For each of 6 films with (101) faces, we calculated the maximum atomic spin moment, work function and density of states near the Fermi level with LDA, using SIESTA, and the results are collected in the table below. Keep in mind that a different method, PBE, was used to relax the crystal structures before these calculations were done.

```
crystal        crystal structure    film  max. spin moment of an atom (μB)  work function (eV)  DOS within 0.2 eV of the Fermi level (states/eV per atom)
BaCo2As2(101)             I4/mmm   7.6 Å                               0.0                3.64                                                        0.6
Ni2Pd(101)                I4/mmm  10.3 Å                               0.8                4.75                                                        1.9
Co2B(101)                 I4/mcm   8.1 Å                               1.2                4.76                                                        1.3
Co2Pt3Rh(101)             P4/mmm  10.6 Å                               2.0                5.03                                                        1.6
SrFe2As2(101)             I4/mmm   7.5 Å                               2.0                4.00                                                        0.9
FeNi(101)                 P4/mmm  12.3 Å                               2.8                5.04                                                        0.9
```

The maximum atomic spin moment is largest for FeNi(101) (2.8 μB) and smallest for BaCo2As2(101) (0.0 μB). The work function follows the maximum atomic spin moment fairly well here. In most pairs of crystals, the one with the larger maximum atomic spin moment also has the larger work function. SrFe2As2(101) and Co2B(101) are an example that does not fit. Although the maximum atomic spin moment of SrFe2As2(101) is larger (2.0 μB, versus 1.2 μB for Co2B(101)), its work function is smaller (4.00 eV, versus 4.76 eV).